## Films that contain sulfur: calculated electron affinity, mean nearest-neighbour distance and minimum direct gap

The table below lists the electron affinity, mean nearest-neighbour distance and minimum direct gap of 17 films that contain sulfur. All values were calculated with PBEsol in VASP.

| crystal | crystal structure | film | electron affinity (eV) | mean nearest-neighbour distance (Å) | minimum direct gap (eV) |
|---|---|---|---|---|---|
| RbInS2(110) | I-42d | 5.2 Å | 2.20 | 2.67 | 2.701 |
| Mg2Zn3Se2S3(11-20) | R3m | 5.9 Å | 3.42 | 2.34 | 2.629 |
| ZnPbS2(010) | Cm | 3.7 Å | 3.02 | 2.36 | 2.525 |
| ZnGa2S3O(101) | – | 9 Å, O at the surface | 4.20 | 2.05 | 2.304 |
| Mg2Zn2Te3S(010) | Cm | 6.4 Å | 3.58 | 2.48 | 2.112 |
| CdZnS2(11-20) | P3m1 | 9.8 Å | 4.07 | 2.36 | 1.963 |
| Pb2SeS(11-20) | R-3m | 4.2 Å | 3.19 | 2.73 | 1.833 |
| ZnCd2SeS2(100) | Imm2 | 6.1 Å | 4.02 | 2.38 | 1.811 |
| CdS(11-20) | wurtzite | 10.3 Å | 4.33 | 2.48 | 1.731 |
| Zn3Se2S(110) | – | 12 Å, S at the surface | 4.04 | 2.36 | 1.672 |
| Cd4Te2SeS(11-20) | R3m | 6.6 Å | 3.98 | 2.62 | 1.494 |
| Cd3Hg3TeSe2S3(10-10) | P31m | 6.4 Å | 4.24 | 2.52 | 1.484 |
| SnS(110) | Pnma | 7.5 Å | 4.14 | 2.60 | 1.084 |
| Cd3Se2S(010) | Imm2 | 19.1 Å | 4.73 | 2.55 | 1.023 |
| Cd3Te2S(10-10) | – | 12 Å, S at the surface | 4.50 | 2.64 | 1.022 |
| CdHg4S5(100) | Imm2 | 8.3 Å | 4.76 | 2.48 | 0.868 |
| AlAuS3(010) | Cc | 22.5 Å | 5.76 | 2.30 | 0.290 |

The minimum direct gap is largest for RbInS2(110) (2.701 eV) and smallest for AlAuS3(010) (0.290 eV). Looking down the table, one sees that the minimum direct gap mostly runs opposite to the electron affinity: crystals with a larger electron affinity usually have a smaller minimum direct gap. The trend does not hold for ZnGa2S3O(101) and Cd4Te2SeS(11-20). Although ZnGa2S3O(101) has the larger electron affinity of the two (4.20 eV against 3.98 eV), its minimum direct gap is larger than that of Cd4Te2SeS(11-20) (2.304 eV against 1.494 eV). If the table is split into the 7 crystals that contain zinc and the others, the mean minimum direct gap is 2.145 eV for the first group and 1.353 eV for the second. Although the electron affinity of ZnGa2S3O(101) (4.20 eV) is close to that of SnS(110) (4.14 eV), the two differ clearly in minimum direct gap, with 2.304 eV and 1.084 eV.